# Table of static permittivity, band gap, transverse speed of sound and formation energy for crystals that contain gallium

For 11 crystals that contain gallium, we calculated the static permittivity, band gap, transverse speed of sound and formation energy with PBEsol, using the unnamed plane-wave code, and collect the results in the following table. The calculations do not establish that every crystal listed can be made, and some of them exist only on paper.

```
crystal	structure	static relative permittivity	band gap (eV)	transverse speed of sound (km/s)	formation energy (eV/atom)
AlGaInB5N8	Pm	11	2.5	4.865	-0.5962
Cs2LiGaH4F2	C2/m	9	2.3	1.799	-1.1158
HfZnGa2N4	I-42m	11	2.2	3.011	-0.7239
AlGa3Te2S4	Cm	9	2.0	2.200	-0.6457
GaN	wurtzite	10	1.9	4.187	-0.5875
Cs2LiGaH5F	Cm	9	1.7	1.683	-0.6941
MgGa2TeSe3	P1	10	1.6	1.943	-0.6733
AlGaCu2O4	P2/m	10	1.4	3.540	-1.7381
Al5GaAs3P3	P3m1	11	1.2	3.594	-0.4725
Ga5BP6	Cm	13	1.1	3.866	-0.3417
Sc5GaN6	P-6m2	31	0.9	4.127	-1.6317
```

At the two ends of the range in transverse speed of sound are AlGaInB5N8, with 4.865 km/s, and Cs2LiGaH5F, with 1.683 km/s. Looking down the table, one sees that the static permittivity mostly follows the transverse speed of sound: crystals with a higher transverse speed of sound usually have a higher static permittivity. A comparison of GaN with HfZnGa2N4 runs against this tendency: GaN has a higher transverse speed of sound (4.187 km/s against 3.011 km/s), and yet its static permittivity, 10, is lower than the 11 of HfZnGa2N4. Although the transverse speed of sound of GaN (4.187 km/s) is close to that of Sc5GaN6 (4.127 km/s), the two differ clearly in static permittivity, with 10 and 31. If the table is split into the 4 crystals that contain nitrogen and the others, the mean transverse speed of sound is 4.048 km/s for the first group and 2.661 km/s for the second.